The table gives calculated Poisson's ratio, entropy at 298 K and mean nearest-neighbour distance for 9 crystals of the Cu3Au type that contain rhodium. The calculations were done in VASP at the PBEsol level.

\begin{tabular}{lrrr}
\hline
crystal & Poisson's ratio & entropy at 298 K (J/(K·mol of atoms)) & mean nearest-neighbour distance (Å) \\
\hline
Au3Rh & 0.42 & 43 & 2.8327 \\
Pt3Rh & 0.35 & 38 & 2.7454 \\
ScRh3 & 0.31 & 33 & 2.7381 \\
TaRh3 & 0.26 & 32 & 2.7197 \\
NbRh3 & 0.26 & 30 & 2.7181 \\
TiRh3 & 0.26 & 31 & 2.6861 \\
Rh3Ir & 0.25 & 32 & 2.6809 \\
VRh3 & 0.24 & 30 & 2.6555 \\
Cu3Rh & 0.38 & 32 & 2.5698 \\
\hline
\end{tabular}

Most of the time, the crystals whose entropy at 298 K is higher are also the ones whose Poisson's ratio is higher. ScRh3 and Cu3Rh depart from this pattern. The entropy at 298 K is higher for ScRh3 (33 J/(K·mol of atoms)) than for Cu3Rh (32 J/(K·mol of atoms)), yet the Poisson's ratio of ScRh3, at 0.31, is lower than the 0.38 found for Cu3Rh.